Crystals that contain strontium and their mean nearest-neighbour distance, shear modulus and density

For this table we took 9 crystals that contain strontium and ran PBEsol calculations in VASP 6.6.1 to get their mean nearest-neighbour distance, shear modulus and density.

| crystal | structure | mean nearest-neighbour distance (Å) | shear modulus (GPa) | density (g/cm³) |
|---|---|---|---|---|
| Sr2PdSe3 | Immm | 2.6610 | 23 | 5.5 |
| SrMg2InSn | I4mm | 2.9961 | 28 | 4.5 |
| Sr4Se3S | Pm-3m | 3.0753 | 30 | 4.4 |
| SrS2 | I4/mcm | 2.4243 | 31 | 3.6 |
| SrZnAsF | P4/nmm | 2.5119 | 33 | 5.5 |
| SrPd2Ge2 | I4/mmm | 2.6766 | 34 | 7.6 |
| Sr2LuFeO6 | Fm-3m | 2.0643 | 74 | 6.7 |
| BaSrZr2O6 | Amm2 | 2.2125 | 86 | 5.8 |
| SrHf2SnO6 | P4/mmm | 2.2143 | 94 | 8.0 |

As a tendency rather than a strict rule, the crystals with the higher shear moduli also had the higher densities. SrS2 and Sr2PdSe3 were among the cases that broke the trend. With 31 GPa, SrS2 had a shear modulus that was higher than the 23 GPa of Sr2PdSe3, and still its density of 3.6 g/cm³ was lower than the 5.5 g/cm³ of Sr2PdSe3. BaSrZr2O6 and SrPd2Ge2 broke the pattern too: BaSrZr2O6 had the higher shear modulus, 86 GPa against 34 GPa, yet its density was lower, 5.8 g/cm³ against 7.6 g/cm³. We grouped together the 3 crystals that contain oxygen. Their shear modulus averaged 85 GPa, while the other crystals averaged 30 GPa. For shear modulus, the range ran from 23 GPa for Sr2PdSe3 up to 94 GPa for SrHf2SnO6.

Whether each of these crystals can be made was not something these calculations could answer, and some of them exist only on paper.